Below are 20 films with (010) faces. For each, work function and density of states near the Fermi level were computed with RPBE in SIESTA. The geometries come from an earlier relaxation with PBE.

| crystal | crystal structure | film | work function (eV) | DOS within 0.2 eV of the Fermi level (states/eV per atom) |
|---|---|---|---|---|
| AlCuPt(010) | Ima2 | 13.1 Å | 4.394 | 0.32 |
| NiPtGe2(010) | Pmn2_1 | 11.2 Å | 4.379 | 0.37 |
| Zr2CN(010) | C2/m | 4.9 Å | 2.548 | 0.39 |
| TaNb3O8(010) | Cmmm | 7.0 Å | 3.811 | 0.56 |
| ZrHfTi2Si4(010) | – | 10 Å, Zr at the surface | 3.313 | 0.61 |
| HfTiSi2(010) | Pmc2_1 | 15.4 Å | 3.524 | 0.62 |
| HfTi2NbSi4(010) | – | 10 Å, Nb at the surface | 3.761 | 0.64 |
| CoAuSe4(010) | P2_1/c | 9.0 Å | 4.847 | 0.65 |
| HfTiSi4(010) | Amm2 | 7.2 Å | 4.173 | 0.69 |
| ScNb2VB4(010) | Amm2 | 5.0 Å | 3.256 | 0.81 |
| Ta2WMo2(010) | Cm | 9.1 Å | 4.145 | 0.85 |
| FeCo(010) | Cmmm | 12.1 Å | 4.473 | 0.86 |
| Zr2CoP(010) | P2_1/m | 7.3 Å | 3.034 | 0.87 |
| TaNb3Ru4(010) | Cmmm | 12.0 Å | 3.821 | 0.90 |
| Cs2ZrAsP(010) | Immm | 10.7 Å | 2.317 | 0.91 |
| Fe3Co2Ni(010) | Cmmm | 17.5 Å | 4.259 | 0.91 |
| Ta6CN5(010) | Amm2 | 4.6 Å | 4.048 | 1.04 |
| ZrTiSi2(010) | Pmc2_1 | 5.2 Å | 3.517 | 1.20 |
| FeNi(010) | P4/mmm | 5.4 Å | 3.941 | 1.20 |
| VNiPt(010) | Imm2 | 3.7 Å | 4.169 | 2.09 |

In this table the density of states near the Fermi level neither rises nor falls with the work function in any clear way. The crystals that contain nickel, 4 of them, have a mean density of states near the Fermi level of 1.14 states/eV per atom. For those that do not, it is 0.74 states/eV per atom. The density of states near the Fermi level ranges from 0.32 states/eV per atom for AlCuPt(010) to 2.09 states/eV per atom for VNiPt(010).